# Degree of spin polarisation near the Fermi level and Fermi velocity of crystals of two elements

For 11 crystals of two elements the degree of spin polarisation near the Fermi level and Fermi velocity were computed with LDA, using GPAW, and the results are listed below. For the structures themselves, a relaxation with PBE was done first, and these calculations start from it. Unlike the other columns, the mean atomic mass does not depend on the calculations. It is given by the formula.

```
crystal,structure,degree of spin polarisation (%),mean atomic mass (u),mean Fermi velocity (×10⁵ m/s)
FePt,P4/mmm,39,125.5,4.8
MnPd3,Cu3Au type,1,93.5,3.0
Co3Ir,Cmmm,31,92.3,2.9
CoPd,P-3m1,55,82.7,3.7
MnPd,P4/mmm,46,80.7,5.0
CoGe,CsCl type,46,65.8,3.0
FeCu3,P4/mmm,49,61.6,4.3
FeNi3,C2/m,72,58.0,2.4
FeNi,CsCl type,83,57.3,2.3
MnFe3,P4/mmm,48,55.6,2.4
AlFe,CsCl type,69,41.4,3.1
```

Of all the entries, FeNi comes out with the highest degree of spin polarisation near the Fermi level (83 %) and MnPd3 with the lowest (1 %). Crystals with a higher mean atomic mass tend to have a lower degree of spin polarisation near the Fermi level, though this is a tendency rather than a strict rule.

CoPd goes against this. Its mean atomic mass is higher than that of CoGe (82.7 u against 65.8 u), yet its degree of spin polarisation near the Fermi level is higher (55 % against 46 %). Splitting the table helps here: the 6 crystals that contain iron average 60 % in degree of spin polarisation near the Fermi level, the others 36 %.